For 9 crystals of four elements, we calculated the Young's modulus, Debye temperature and volume per atom with MACE-MPA-0, using MACE, and the results are collected in the table below.

| crystal | Young's modulus (GPa) | elastic Debye temperature (K) | volume per atom (Å³) |
|---|---|---|---|
| Al6Co2RhRu3 (P2/m) | 295.00 | 566.92 | 13.0 |
| HfTiTaN3 (P-3m1) | 288.70 | 463.13 | 10.7 |
| HfTaNbN3 (I4mm) | 303.20 | 454.57 | 11.3 |
| MgZnCu2O4 (Pmmm) | 131.49 | 444.81 | 9.7 |
| Cd2Co3Ni3C2 (P4mm) | 182.17 | 415.48 | 11.4 |
| Zr6AlSnC2 (Fm-3m) | 167.89 | 400.53 | 18.7 |
| Hf2TiSnO8 (P2) | 127.85 | 372.96 | 13.6 |
| LiNbSO (Pmm2) | 71.91 | 349.59 | 16.0 |
| Ba2Hf2S5O (I4/mmm) | 104.77 | 309.72 | 23.0 |

The largest volume per atom in the table belongs to Ba2Hf2S5O (23.0 Å³), and the smallest belongs to MgZnCu2O4 (9.7 Å³). As a rule, though not without exceptions, a higher Debye temperature goes along with a smaller volume per atom in this set. The trend does not hold for Al6Co2RhRu3 and MgZnCu2O4. Although the Debye temperature of Al6Co2RhRu3, 566.92 K, is higher than that of MgZnCu2O4, 444.81 K, its volume per atom is larger, at 13.0 Å³ against 9.7 Å³.